The formation energy, density and mean nearest-neighbour distance of crystals of space group R3m that contain tin

The unnamed code was used to compute the formation energy, density and mean nearest-neighbour distance of 8 crystals of space group R3m that contain tin with PBEsol. The table collects the results.

\begin{tabular}{lrrr}
\hline
crystal & formation energy (eV/atom) & density (g/cm³) & mean nearest-neighbour distance (Å) \\
\hline
ZrSnO3 & -2.5253 & 5.93 & 2.06 \\
ZrSnS3 & -1.0192 & 3.99 & 2.50 \\
ZrSnSe3 & -0.7937 & 5.06 & 2.65 \\
ZrSnTe3 & -0.3886 & 5.39 & 2.85 \\
TaSi8SnC10 & -0.0199 & 4.77 & 1.91 \\
Si3Ge5Sn2 & 0.0761 & 4.73 & 2.44 \\
Si2Sn3 & 0.1236 & 4.82 & 2.57 \\
Si5Sn3 & 0.1321 & 4.11 & 2.44 \\
\hline
\end{tabular}

- Does the mean nearest-neighbour distance follow the density here? Not in any clear way.
- ZrSnTe3 has the largest mean nearest-neighbour distance in the table, at 2.85 Å. TaSi8SnC10 has the smallest, at 1.91 Å.
- TaSi8SnC10 and Si2Sn3 nearly match in density (4.77 g/cm³ and 4.82 g/cm³). Their mean nearest-neighbour distance values, 1.91 Å and 2.57 Å, are far apart.